Using LAK calculations run in VASP, the minimum direct gap and effective hole mass were determined for 15 crystals of three elements. The results are shown below. The geometries were taken from an earlier relaxation with r2SCAN.

| crystal | structure | minimum direct gap (eV) | hole mass (mₑ) |
|---|---|---|---|
| ScAuC | P6_3mc | 0.539 | 0.396 |
| Zn2CdO3 | Cmc2_1 | 0.857 | 0.469 |
| Zn4CdO5 | I-4m2 | 0.911 | 0.500 |
| GaBP2 | R3m | 1.829 | 0.277 |
| Al5InP6 | Cm | 2.283 | 0.400 |
| Li3AgSe2 | R-3m | 2.313 | 0.629 |
| Al6AsP5 | Cm | 2.503 | 0.372 |
| NbVO5 | Cc | 2.598 | 2.635 |
| Zn2CdS3 | Cmc2_1 | 2.697 | 0.518 |
| HfTiO4 | P2_12_12 | 3.275 | 1.702 |
| BaGe2O5 | P-1 | 3.278 | 2.670 |
| ScTaO4 | I4_1md | 4.151 | 2.128 |
| K3I2Cl | P-3m1 | 4.262 | 1.242 |
| Y2Ge2O7 | Fd-3m | 4.644 | 1.625 |
| ZrAl2O5 | Cmcm | 5.546 | 1.194 |

Sorting the crystals by minimum direct gap reveals a general tendency for the effective hole mass to be larger where the minimum direct gap is larger. The trend does not hold for every pair. For ZrAl2O5 the minimum direct gap is 5.546 eV, larger than the 2.598 eV of NbVO5, but the effective hole mass of ZrAl2O5 is 1.194 mₑ, which is smaller than the 2.635 mₑ found for NbVO5.

Taking the 3 crystals that contain cadmium as one group, their mean minimum direct gap comes to 1.488 eV, against 3.102 eV for all other crystals in the table. Comparing HfTiO4 with BaGe2O5 is instructive here: their minimum direct gap differs only slightly, 3.275 eV against 3.278 eV, while their effective hole mass is clearly different, 1.702 mₑ against 2.670 mₑ. Of the crystals listed, ZrAl2O5 has the largest minimum direct gap (5.546 eV), while the smallest minimum direct gap belongs to ScAuC (0.539 eV).